We calculated the degree of spin polarisation near the Fermi level and maximum atomic spin moment of 10 crystals of space group P3m1 that contain phosphorus using r2SCAN as implemented in VASP. The table below collects the values. The structures used here had first been relaxed with PBEsol.

| crystal | degree of spin polarisation (%) | max. spin moment of an atom (μB) |
|---|---|---|
| TiAlInP3 | 92.04 | 0.78 |
| Ni2PCl | 67.84 | 0.80 |
| MnCrGeP | 42.75 | 2.27 |
| MnCrAsP | 12.81 | 2.92 |
| MnCrSbP | 15.88 | 2.97 |
| MnCrBiP | 25.60 | 3.09 |
| Mn2PCl | 53.13 | 3.95 |
| Mn2PBr | 38.18 | 4.07 |
| Mn2PI | 65.88 | 4.17 |
| EuZn2AsP | 97.51 | 6.51 |

Knowing the degree of spin polarisation near the Fermi level of a crystal here said little about its maximum atomic spin moment. The 7 crystals that contain manganese had a mean degree of spin polarisation near the Fermi level of 36.32 %, the rest one of 85.80 %. No crystal in the table exceeded the degree of spin polarisation near the Fermi level of EuZn2AsP, which came to 97.51 %, and none fell below the 12.81 % of MnCrAsP.